For this exercise we took 11 point defects in crystals that contain oxygen and calculated their maximum atomic spin moment and gap between filled and empty levels with PBE, using Quantum ESPRESSO. The results are in the table. All structures had been relaxed with LDA before we ran the calculations described here.

| crystal | crystal structure | defect | max. spin moment of an atom (μB) | gap between filled and empty levels (eV) |
|---|---|---|---|---|
| LiAlC2O6 | R-3 | P-doped, cell of 40 atoms | 0.174 | 1.199 |
| AlInO3 | R3c | Al vacancy, cell of 39 atoms | 0.294 | 0.000 |
| LaYTa2O8 | P2 | W-doped, cell of 24 atoms | 0.321 | 0.409 |
| NbBO4 | I4_1/amd | W-doped, cell of 36 atoms | 0.373 | 0.351 |
| LaYO3 | P2_1/m | La vacancy, cell of 29 atoms | 0.404 | 0.000 |
| Al2O3 | C2/m | Al vacancy (6-fold site), cell of 29 atoms | 0.418 | 0.000 |
| LiAlO2 | R-3m | F interstitial, cell of 29 atoms | 0.424 | 1.319 |
| SiO2 | P4_2/mnm | Nb-doped, cell of 24 atoms | 0.425 | 0.747 |
| SiGeSn2O8 | Cmm2 | Sn vacancy (site 1 of 2), cell of 23 atoms | 0.446 | 0.000 |
| MgZn2O3 | P3m1 | 25% Ni | 1.472 | 0.000 |
| WO3 | P-42_1m | O interstitial, cell of 33 atoms | 1.743 | 0.570 |

We looked for a trend between the gap between filled and empty levels and the maximum atomic spin moment and did not find one in this table. The largest maximum atomic spin moment in the table belonged to the O interstitial in WO3, with 1.743 μB, and the smallest to P-doped LiAlC2O6, with 0.174 μB.